Crystals that contain zinc: density and mean nearest-neighbour distance

The table lists density and mean nearest-neighbour distance for 13 crystals that contain zinc, calculated with LDA in VASP.

```
crystal    structure  density (g/cm³)  mean nearest-neighbour distance (Å)
ZnSe       NiAs type              6.6                               2.6220
ZnSnN2        Pca2_1              6.7                               2.0130
ZnPbTeSe        P3m1              6.5                               2.6315
ZnSiN2          P3m1              4.9                               1.7703
Zn2HgSeS2         Cm              6.1                               2.3496
Zn2SO         P4/mmm              5.9                               2.2735
Zn2AlCu5      I4/mmm              8.4                               2.5243
Zn5Al3          F222              5.8                               2.6995
Zn4Se3S        P-43m              5.3                               2.3539
ZnCd3O4           Cm              6.7                               2.0522
Cu2ZnSnS4      I-42m              4.8                               2.2802
ZnSnO2          P4mm              5.6                               2.0339
Zn2SeS          P3m1              5.0                               2.3359
```

Of all entries, Zn5Al3 reaches the largest mean nearest-neighbour distance (2.6995 Å), while ZnSiN2 has the smallest (1.7703 Å). The density and the mean nearest-neighbour distance do not follow each other in any clear way here. With densities of 6.6 g/cm³ and 6.7 g/cm³, ZnSe and ZnCd3O4 are almost equal in density, while their mean nearest-neighbour distances of 2.6220 Å and 2.0522 Å differ clearly.